### Maximum shift of a host atom and defect formation energy for a set of lithium interstitials

The table below lists the maximum shift of a host atom and defect formation energy of 18 lithium interstitials, calculated with PBE in the unnamed code.

```
crystal,crystal structure,defect,max. shift of a host atom (Å),defect formation energy (eV)
Al2O3,Pbcn,"Li interstitial, cell of 41 atoms",0.3,5.45
CsCaCl3,Cmmm,"Li interstitial, −1.5% biaxial strain in the (110) plane, cell of 31 atoms",0.6,1.91
Ba2ZrNbO6,P4/mmm,"Li interstitial, cell of 31 atoms",0.3,1.54
ZnCr2O4,I4_1/amd,"Li interstitial, cell of 29 atoms",0.3,1.25
Ta2AsP,Imm2,"Li interstitial, cell of 37 atoms",0.2,1.10
InAlN2,P3m1,"Li interstitial, +1.5% biaxial strain in the (0001) plane, cell of 37 atoms",0.1,0.93
NbPS,Immm,"Li interstitial, cell of 31 atoms",0.2,0.48
Na6BiSb,P-6m2,"Li interstitial, cell of 25 atoms",3.0,0.30
ZnSb2O4,P4_2/mbc,"Li interstitial, cell of 29 atoms",0.8,0.11
Si2GeSn,P-4m2,"Li interstitial, cell of 33 atoms",0.0,0.09
Si9C,I-4m2,"Li interstitial, cell of 51 atoms",0.2,-0.01
Si3Sn,P-4m2,"Li interstitial, +1.6% biaxial strain in the (001) plane, cell of 33 atoms",0.0,-0.02
GaCuTe2,I-42d,"Li interstitial, cell of 33 atoms",0.1,-0.23
SiGe6Sn5,P31m,"Li interstitial, cell of 37 atoms",0.1,-0.26
Zn3P2,P4_2/nmc,"Li interstitial, cell of 41 atoms",0.2,-0.41
Mg2Zn5O7,R3m,"Li interstitial, cell of 43 atoms",0.2,-0.43
FeRuBi2O6,R3,"Li interstitial, cell of 31 atoms",0.7,-0.59
AlFe2BiO6,R3,"Li interstitial, cell of 41 atoms",0.3,-1.65
```

The defect formation energy ranges from −1.65 eV for the Li interstitial in AlFe2BiO6 to 5.45 eV for the Li interstitial in Al2O3. In this table, the defect formation energy and the maximum shift of a host atom are not related in any clear way.

The defects are neutral, and their energies are for atoms exchanged with the pure elements.